**Table of density, formation energy and mean nearest-neighbour distance: crystals that contain phosphorus**

Listed below are 10 crystals that contain phosphorus with their density, formation energy and mean nearest-neighbour distance. All values were calculated with LDA, using VASP.

\begin{tabular}{lrrrr}
\hline
crystal & structure & density (g/cm³) & formation energy (eV/atom) & mean nearest-neighbour distance (Å) \\
\hline
Lu3In2P5 & C2/m & 7.48 & -0.880 & 2.70 \\
SrAu4P2 & R-3m & 11.83 & -0.310 & 2.62 \\
In5As4P & I-4 & 5.58 & -0.207 & 2.57 \\
Al2In8Sb3AsP6 & Pm & 4.99 & -0.158 & 2.54 \\
In4AsP3 & Amm2 & 5.11 & -0.211 & 2.54 \\
Al3Ga5As5P3 & P3m1 & 4.37 & -0.399 & 2.39 \\
Ga5CdP4 & R3m & 4.68 & -0.223 & 2.35 \\
Ga4AsP3 & Amm2 & 4.58 & -0.386 & 2.35 \\
InBSbP & P3m1 & 5.50 & 0.143 & 2.18 \\
Al4B4As3PN4 & P-6m2 & 3.28 & -0.364 & 1.84 \\
\hline
\end{tabular}

The formation energy and the density appear unrelated across this table. At the top of the range in formation energy stands InBSbP, with 0.143 eV/atom. At the bottom stands Lu3In2P5, with -0.880 eV/atom.